**Calculated formation energy and volume per atom for crystals that contain indium**

Entries: 8 crystals that contain indium. Columns: formation energy and volume per atom, as calculated with LDA in CP2K. The mean atomic mass is not a calculated result. It follows from the formula.

```
crystal,structure,formation energy (eV/atom),mean atomic mass (u),volume per atom (Å³)
AlGaIn2As4,Amm2,-0.2951,78,24.80
Ga3InP4,P-43m,-0.3552,56,20.95
AlGa3In2AsP5,P1,-0.3650,58,21.75
In8Te2Se3S3,P3m1,-0.4754,94,28.34
Al3GaInP5,R3m,-0.4919,42,20.88
Zr3Ti3In2C2,Pmmm,-0.6263,67,16.30
Y2Sc3InN6,C2/m,-1.8812,43,12.15
ScGa2InO6,R3,-2.4527,40,10.70
```

In8Te2Se3S3 has the largest volume per atom (28.34 Å³), ScGa2InO6 the smallest (10.70 Å³). The volume per atom and the formation energy tend to rise together, with some exceptions. In8Te2Se3S3 and Ga3InP4 run against this: In8Te2Se3S3 has the larger volume per atom (28.34 Å³ against 20.95 Å³), yet its formation energy is lower, -0.4754 eV/atom against -0.3552 eV/atom.

Volumes from LDA tend to be slightly smaller than measured ones, which makes the densities slightly too high.